# Table: outward shift of the neighbours and gap between filled and empty levels for selenium vacancies in crystals that contain selenium

What follows are 11 selenium vacancies in crystals that contain selenium with their outward shift of the neighbours and gap between filled and empty levels. Every value comes from our own GFN1-xTB calculations in tblite.

\begin{tabular}{lrrrr}
\hline
crystal & crystal structure & defect & mean outward shift of neighbours (Å) & gap between filled and empty levels (eV) \\
\hline
ZrSe2 & P2\_1/c & Se vacancy (4-fold site), cell of 23 atoms & 0.09 & 0.000 \\
TiSeS & – & Se vacancy, sheet, cell of 35 atoms & 0.37 & 0.000 \\
W3MoSe8 & Pmm2 & Se vacancy (site 1 of 4), cell of 23 atoms & -0.08 & 0.198 \\
W2Se3S & Pmn2\_1 & Se vacancy (site 3 of 3), cell of 23 atoms & -0.07 & 0.270 \\
WSe2 & P6\_3/mmc & Se vacancy, −3\% biaxial strain in the (0001) plane, cell of 23 atoms & -0.07 & 0.281 \\
W2SeS3 & P3m1 & Se vacancy, cell of 23 atoms & -0.07 & 0.316 \\
W2Mo2TeSe7 & P3m1 & Se vacancy (site 5 of 7), cell of 35 atoms & -0.16 & 0.421 \\
W3MoSe4S4 & Pm & Se vacancy (site 1 of 4), cell of 23 atoms & -0.11 & 0.433 \\
WMoSe4 & P-6m2 & Se vacancy (next to 3 Mo), −1.6\% biaxial strain in the (0001) plane, cell of 23 atoms & -0.12 & 0.447 \\
W3MoSe6S2 & P3m1 & Se vacancy (site 6 of 6), cell of 35 atoms & -0.14 & 0.505 \\
PtSe2 & – & Se vacancy, sheet, cell of 35 atoms & -0.23 & 0.665 \\
\hline
\end{tabular}

Where the gap between filled and empty levels is larger, the outward shift of the neighbours is usually smaller. An exception to watch for is the Se vacancy in WSe2. Its gap between filled and empty levels of 0.281 eV is above the 0.198 eV of the Se vacancy in W3MoSe8, and still its outward shift of the neighbours (-0.07 Å) is larger than that of the Se vacancy in W3MoSe8 (-0.08 Å). The Se vacancy in WMoSe4 and the Se vacancy in W2Mo2TeSe7 likewise do not follow the tendency. Although the Se vacancy in WMoSe4 has the larger gap between filled and empty levels of the two (0.447 eV versus 0.421 eV), the Se vacancy in WMoSe4 has a larger outward shift of the neighbours, with -0.12 Å versus -0.16 Å for the Se vacancy in W2Mo2TeSe7. Split the table in two: the 8 crystals that contain tungsten average -0.10 Å in outward shift of the neighbours, and the rest average 0.08 Å. No crystal in the table has an outward shift of the neighbours above that of the Se vacancy in TiSeS (0.37 Å) or below that of the Se vacancy in PtSe2 (-0.23 Å).